## Crystals that contain gallium and their densities of states near the Fermi level

We have now calculated the densities of states near the Fermi level for 13 crystals that contain gallium, using WC in GPAW, and the results are collected in the table. The crystal structures were relaxed beforehand with PBEsol. The mean atomic mass needs no calculation, since the formula fixes it.

| crystal | mean atomic mass (u) | DOS within 0.2 eV of the Fermi level (states/eV per atom) |
|---|---|---|
| GaInBiSb (R3m) | 128.82 | 0.1 |
| GaFe3 (Fm-3m) | 59.31 | 0.8 |
| Cr3Ga (Pm-3n) | 56.43 | 0.7 |
| Ga2CO (P3m1) | 41.86 | 0.1 |
| Ga2GeTe4 (I-4m2) | 103.21 | 0.6 |
| Zn2GaInNi4 (Pmmm) | 68.76 | 0.5 |
| Ga2CuPt4Re (R-3m) | 146.19 | 0.7 |
| GaCdCu (Pmmm) | 81.89 | 0.3 |
| AlGaAsN (Pmm2) | 46.41 | 0.2 |
| LiGaSb (P6_3/mmc) | 66.14 | 0.2 |
| GaBAs2 (P3m1) | 57.59 | 0.0 |
| GaB2SbN2 (P3m1) | 40.19 | 0.2 |
| GaIn2Sb3 (P3m1) | 110.77 | 0.0 |

As far as this table goes, the density of states near the Fermi level and the mean atomic mass look unrelated. The mean density of states near the Fermi level is 0.1 states/eV per atom among the 4 crystals that contain antimony and 0.4 states/eV per atom among those that don't.